### Memo on lattice parameter a, formation energy and density of crystals of space group Ima2 that contain arsenic

I ran PBEsol calculations in VASP for 15 crystals of space group Ima2 that contain arsenic and collected their lattice parameter a, formation energy and density in the table below. Mean atomic masses are taken from the formulas, not from the calculations.

| crystal | a (Å) | formation energy (eV/atom) | mean atomic mass (u) | density (g/cm³) |
|---|---|---|---|---|
| GaInSbAs | 8.6036 | -0.13 | 95 | 5.57 |
| In2AsP | 8.4611 | -0.19 | 84 | 5.20 |
| InBAsP | 7.2856 | 0.13 | 58 | 5.13 |
| GaInAsP | 8.1574 | -0.24 | 73 | 5.02 |
| AlInSbAs | 8.6302 | -0.16 | 85 | 4.92 |
| Ga4AsP2N | 7.4267 | -0.26 | 54 | 4.91 |
| Ga2AsP | 7.8446 | -0.35 | 61 | 4.77 |
| GaAlAs2 | 8.0216 | -0.37 | 62 | 4.49 |
| Al3InSbAs3 | 8.3458 | -0.27 | 68 | 4.39 |
| Al3GaSbAs3 | 8.1968 | -0.30 | 62 | 4.23 |
| AlGa2InAsP3 | 7.9251 | -0.35 | 56 | 4.23 |
| Al3BSbAs3 | 7.8691 | -0.09 | 55 | 4.17 |
| Al2SbAs | 8.3785 | -0.24 | 63 | 4.00 |
| Cs2SiAsP | 6.2786 | -0.50 | 80 | 3.96 |
| Al2AsP | 7.8832 | -0.50 | 40 | 3.06 |

AlInSbAs has the largest lattice parameter a in the table, at 8.6302 Å, and Cs2SiAsP the smallest lattice parameter a, at 6.2786 Å. In general, a higher mean atomic mass goes with a larger lattice parameter a in this set, with some exceptions. I find that Cs2SiAsP and AlGa2InAsP3 break the tendency. Cs2SiAsP has the higher mean atomic mass (80 u to 56 u), while its lattice parameter a, 6.2786 Å, is smaller than that of AlGa2InAsP3, 7.9251 Å. In Al2AsP 7.8832 Å, Ga2AsP 7.8446 Å, In2AsP 8.4611 Å, where a single element is replaced by the next one down its group each time, the lattice parameter a neither rises nor falls all the way.